Overview of minimum optical phonon frequency, maximum zone-centre phonon frequency without LO shift and volume per atom in crystals that contain aluminium

The table below lists the minimum optical phonon frequency, maximum zone-centre phonon frequency without LO shift and volume per atom of 13 crystals that contain aluminium, all calculated with MACE-MPA-0 in MACE.

```json
[
  {"crystal": "AlCu2Sb (Pmn2_1)", "min. optical phonon at Γ (cm⁻¹)": 52.4, "max. phonon at Γ, no LO shift (cm⁻¹)": 264, "volume per atom (Å³)": 17.1},
  {"crystal": "MnAlFeAu (F-43m)", "min. optical phonon at Γ (cm⁻¹)": 141.9, "max. phonon at Γ, no LO shift (cm⁻¹)": 271, "volume per atom (Å³)": 14.1},
  {"crystal": "AlGaIn2Sb4 (Amm2)", "min. optical phonon at Γ (cm⁻¹)": 36.0, "max. phonon at Γ, no LO shift (cm⁻¹)": 280, "volume per atom (Å³)": 32.8},
  {"crystal": "AlCoCu (P3m1)", "min. optical phonon at Γ (cm⁻¹)": 108.2, "max. phonon at Γ, no LO shift (cm⁻¹)": 283, "volume per atom (Å³)": 12.2},
  {"crystal": "AlRh2 (I4/mmm)", "min. optical phonon at Γ (cm⁻¹)": 107.3, "max. phonon at Γ, no LO shift (cm⁻¹)": 287, "volume per atom (Å³)": 13.9},
  {"crystal": "AlIn2As2P (Cm)", "min. optical phonon at Γ (cm⁻¹)": 65.7, "max. phonon at Γ, no LO shift (cm⁻¹)": 402, "volume per atom (Å³)": 26.3},
  {"crystal": "Zr4Al2CO (P-3m1)", "min. optical phonon at Γ (cm⁻¹)": 66.8, "max. phonon at Γ, no LO shift (cm⁻¹)": 488, "volume per atom (Å³)": 16.8},
  {"crystal": "Y2AlGa2N5 (R-3m)", "min. optical phonon at Γ (cm⁻¹)": -154.1, "max. phonon at Γ, no LO shift (cm⁻¹)": 618, "volume per atom (Å³)": 11.4},
  {"crystal": "Zn3Al2SnO8 (Cm)", "min. optical phonon at Γ (cm⁻¹)": 90.8, "max. phonon at Γ, no LO shift (cm⁻¹)": 647, "volume per atom (Å³)": 11.1},
  {"crystal": "AlGa4InN6 (Cm)", "min. optical phonon at Γ (cm⁻¹)": 103.2, "max. phonon at Γ, no LO shift (cm⁻¹)": 689, "volume per atom (Å³)": 12.1},
  {"crystal": "YAlO3 (R-3c)", "min. optical phonon at Γ (cm⁻¹)": 50.4, "max. phonon at Γ, no LO shift (cm⁻¹)": 748, "volume per atom (Å³)": 10.4},
  {"crystal": "Al5InPN5 (P3m1)", "min. optical phonon at Γ (cm⁻¹)": 56.3, "max. phonon at Γ, no LO shift (cm⁻¹)": 790, "volume per atom (Å³)": 12.8},
  {"crystal": "TaZn2AlO6 (Fm-3m)", "min. optical phonon at Γ (cm⁻¹)": -316.1, "max. phonon at Γ, no LO shift (cm⁻¹)": 912, "volume per atom (Å³)": 11.2}
]
```

- At the upper end of the volume per atom range is AlGaIn2Sb4, with 32.8 Å³. At the lower end is YAlO3, with 10.4 Å³.
- As a rule of thumb for this set, the higher the maximum zone-centre phonon frequency without LO shift, the smaller the volume per atom, with some exceptions.
- The trend does not hold for AlIn2As2P and MnAlFeAu. AlIn2As2P has a higher maximum zone-centre phonon frequency without LO shift than MnAlFeAu (402 cm⁻¹ and 271 cm⁻¹). Its volume per atom of 26.3 Å³ is still larger than the 14.1 Å³ of MnAlFeAu.
- The same happens with Zr4Al2CO and AlCoCu. Although Zr4Al2CO has a higher maximum zone-centre phonon frequency without LO shift than AlCoCu (488 cm⁻¹ versus 283 cm⁻¹), its volume per atom of 16.8 Å³ is larger than that of AlCoCu, which is 12.2 Å³.
- For AlGaIn2Sb4 and AlCoCu the maximum zone-centre phonon frequency without LO shift is almost the same (280 cm⁻¹ versus 283 cm⁻¹), yet the volume per atom of AlGaIn2Sb4 is 32.8 Å³ and that of AlCoCu is 12.2 Å³.

A quick reminder about the table: imaginary phonon frequencies are listed as negative numbers, and any of them means the structure is not stable in this form.